A computational survey of effective hole mass and effective electron mass in crystals of three elements

Using GLLB-SC within GPAW, we calculated the effective hole mass and effective electron mass of 8 crystals of three elements. The results are collected in the table. Prior to these calculations, all structures had been relaxed using rev-vdW-DF2. The mean atomic mass listed in the table is derived from the composition rather than from the calculations.

| crystal | hole mass (mₑ) | electron mass (mₑ) | mean atomic mass (u) |
|---|---|---|---|
| Sn2AsBr (Pmn2_1) | 0.315 | 0.242 | 98.06 |
| CdPbBr4 (P2/m) | 1.242 | 0.919 | 106.54 |
| Mo4Te7Se (P3m1) | 1.647 | 0.783 | 113.00 |
| Ge2TeSe (Pmc2_1) | 0.310 | 0.258 | 87.96 |
| SnPbO3 (P4mm) | 1.120 | 0.307 | 74.78 |
| GeSnSe2 (Pmc2_1) | 0.401 | 0.273 | 87.32 |
| Ge8Se7S (Pm) | 0.488 | 0.257 | 72.87 |
| Ge4Se3S (R3m) | 0.108 | 0.255 | 69.94 |

- Crystals with a larger effective hole mass tend to have a larger effective electron mass.
- A counterexample is given by Sn2AsBr and Ge2TeSe. With an effective hole mass of 0.315 mₑ, Sn2AsBr exceeds Ge2TeSe (0.310 mₑ) in this respect, but its effective electron mass, 0.242 mₑ, is smaller than the 0.258 mₑ found for Ge2TeSe.
- The largest effective electron mass in the table, 0.919 mₑ, belongs to CdPbBr4, and the smallest, 0.242 mₑ, to Sn2AsBr.